### Calculated densities of states near the Fermi level for crystals that contain zirconium

For 13 crystals that contain zirconium, the densities of states near the Fermi level were calculated at the WC level in FLEUR MaX-R8.1. The results are tabulated below. All calculations used structures previously relaxed at the r2SCAN level. The mean atomic mass column was taken from the formula, not from the calculations.

```
crystal,structure,mean atomic mass (u),DOS within 0.2 eV of the Fermi level (states/eV per atom)
ZrHf2CN2,P3m1,81.4,0.276
ZrTaV2Ge2,P4mm,86.6,0.436
Sc2ZrN3,P-3m1,37.2,0.177
ZrCr2,cubic Laves,65.1,0.672
ZrZn2,cubic Laves,74.0,1.286
Zr2N,rutile,65.5,0.520
Zr3WSi2,Fmm2,85.6,0.611
ZrNbN2,P4/mmm,53.0,0.451
ZrCo2Si2,I4/mmm,53.1,0.524
ZrW2MoN4,P3m1,76.4,0.372
Zr2Ta2VN5,P-6m2,66.5,0.413
ZrPtRuSi2,I-4m2,88.7,0.379
ZrN,rock salt,52.6,0.334
```

The density of states near the Fermi level was highest for ZrZn2 (1.286 states/eV per atom) and lowest for Sc2ZrN3 (0.177 states/eV per atom). Sorting the entries by density of states near the Fermi level did not bring any order into the mean atomic mass. Averaged over the 7 crystals that contain nitrogen, the density of states near the Fermi level was 0.363 states/eV per atom. For the rest it was 0.651 states/eV per atom.